### Crystals of space group R-3m: mean nearest-neighbour distance, band gap and density

None of the values below were measured. The mean nearest-neighbour distance, band gap and density of these 6 crystals of space group R-3m were calculated with PBEsol+D3(BJ) in VASP 6.6.1. The column for mean atomic mass is the exception here: it is read off the formula, not computed.

```
crystal       mean nearest-neighbour distance (Å)  band gap (eV)  density (g/cm³)  mean atomic mass (u)
Mg3ZnSi2O8                                   1.78           3.77              4.1                 23.03
CdCl2                                        2.62           3.39              4.3                 61.10
Mg3ZnGe2O8                                   1.87           2.25              4.8                 29.40
Cs2Pb2Br3Cl3                                 3.06           1.43              4.7                102.63
Mg3ZnSn2O8                                   2.00           1.24              5.4                 35.98
As                                           2.52           0.00              6.3                 74.92
```

Looking at mean nearest-neighbour distance alone, Cs2Pb2Br3Cl3 leads with 3.06 Å, and Mg3ZnSi2O8 trails with 1.78 Å. As a rule, mean atomic mass and mean nearest-neighbour distance rise together in this table.

The tendency has exceptions, among them As and CdCl2. Although the mean atomic mass of As is higher, at 74.92 u against 61.10 u, its mean nearest-neighbour distance is smaller: 2.52 Å against 2.62 Å. The mean nearest-neighbour distance climbs steadily along Mg3ZnSi2O8 1.78 Å, Mg3ZnGe2O8 1.87 Å, Mg3ZnSn2O8 2.00 Å, where one element is swapped for the next one down its group.